The following data cover 10 crystals that contain arsenic. For each crystal they give the elastic constant C13, Grüneisen parameter and entropy at 298 K, calculated with PET-OMAD-S in UPET.

\begin{tabular}{lrrr}
\hline
crystal & C13 (GPa) & Grüneisen parameter at 300 K & entropy at 298 K (J/(K·mol of atoms)) \\
\hline
BaAuAs (P6\_3/mmc) & 33.87 & 1.665 & 47.2 \\
Ga3InAs4 (P-4m2) & 46.52 & 0.654 & 35.5 \\
AlIn2Sb2As (I-4m2) & 37.62 & 0.770 & 38.9 \\
Ga3SbAs2 (I-4m2) & 42.01 & 0.751 & 35.5 \\
Al2InAs2N (I-4m2) & 71.59 & 0.728 & 27.6 \\
BeSnAs2 (I-42d) & 46.62 & 0.621 & 30.1 \\
Al3GaAs3P (R3m) & 36.69 & 0.544 & 27.7 \\
Al4AsP3 (R3m) & 43.19 & 0.487 & 22.9 \\
ScCuAs2 (P4/nmm) & 66.55 & 1.366 & 33.8 \\
Al2AsP (R-3m) & 70.35 & 1.520 & 30.1 \\
\hline
\end{tabular}

Of the crystals listed, BaAuAs has the largest Grüneisen parameter, at 1.665. The smallest Grüneisen parameter belongs to Al4AsP3, at 0.487. Where the entropy at 298 K is higher, the Grüneisen parameter is usually larger as well. The trend does not hold for Ga3InAs4 relative to Al2AsP. The entropy at 298 K is higher for Ga3InAs4 (35.5 J/(K·mol of atoms)) than for Al2AsP (30.1 J/(K·mol of atoms)). The Grüneisen parameter of Ga3InAs4 (0.654) is nonetheless smaller than that of Al2AsP (1.520).